Using Quantum ESPRESSO with PBE, I calculated the distance to the site's neighbours and change in volume per atom of 12 point defects in crystals that contain tungsten, as listed below.

| crystal | crystal structure | defect | mean distance to neighbours (Å) | change in volume (%) |
|---|---|---|---|---|
| HfWO5 | Pm | 20% N, +2% biaxial strain in the (100) plane | 2.0094 | 0.862 |
| WMoSiC | Pmm2 | 25% N, +0.5% biaxial strain in the (100) plane | 2.2331 | -0.374 |
| RuWN | P4/nmm | 25% C | 2.0876 | 1.056 |
| ZrWN2 | P-6 | 16.7% Ti | 2.1761 | -1.800 |
| WMoO6 | Pc | 8.33% Cl | 2.6840 | 15.471 |
| WSn2 | P6_222 | 16.7% Sb | 3.0025 | 1.435 |
| K2WCl6 | Fm-3m | Tl-doped, cell of 36 atoms | 3.5409 | 0.277 |
| W5Mo2 | I4/mmm | 10% Nb | 2.7655 | 0.340 |
| W | bcc | 12.5% Co | 2.7255 | -3.320 |
| TaW2 | P-3m1 | Re-doped, cell of 27 atoms | 2.7618 | -0.733 |
| W3Mo | R-3m | 20% Cr, +1% biaxial strain in the (0001) plane | 2.7386 | -0.623 |
| NbWCN | P3m1 | 25% Ta | 2.2361 | 0.038 |

Plotting the change in volume per atom against the distance to the site's neighbours for these crystals gave no clear pattern.